The table lists the band gap, mean nearest-neighbour distance, density and maximum atomic spin moment of 9 crystals of space group Cmcm that contain oxygen. All values were calculated with r2SCAN in VASP 6.6.1.

```
crystal  band gap (eV)  mean nearest-neighbour distance (Å)  density (g/cm³)  max. spin moment of an atom (μB)
FePO4              0.5                                 1.60            3.883                              4.19
VFeO4              0.8                                 1.75            3.988                              4.13
CrSbO4             1.0                                 1.90            5.389                              2.84
VCrO4              1.4                                 1.75            4.006                              2.82
VPO4               0.6                                 1.60            3.755                              1.89
VNiO3              0.5                                 1.82            3.851                              1.65
CaVO3              1.6                                 1.89            2.748                              1.02
CaRhO3             0.0                                 2.06            5.689                              0.58
SrCuO2             0.0                                 2.04            5.309                              0.55
```

The maximum atomic spin moment of FePO4 is the largest in this set, at 4.19 μB. At the other end, SrCuO2 has a maximum atomic spin moment of 0.55 μB. In this table, the maximum atomic spin moment mostly falls as the mean nearest-neighbour distance rises. A few crystals may depart from this. VFeO4 and VPO4 run against this trend. VFeO4 has the larger mean nearest-neighbour distance (1.75 Å against 1.60 Å). Yet its maximum atomic spin moment is larger, at 4.13 μB against 1.89 μB. CrSbO4 and CaVO3 have nearly the same mean nearest-neighbour distance, at 1.90 Å and 1.89 Å. Their maximum atomic spin moments differ clearly, at 2.84 μB and 1.02 μB.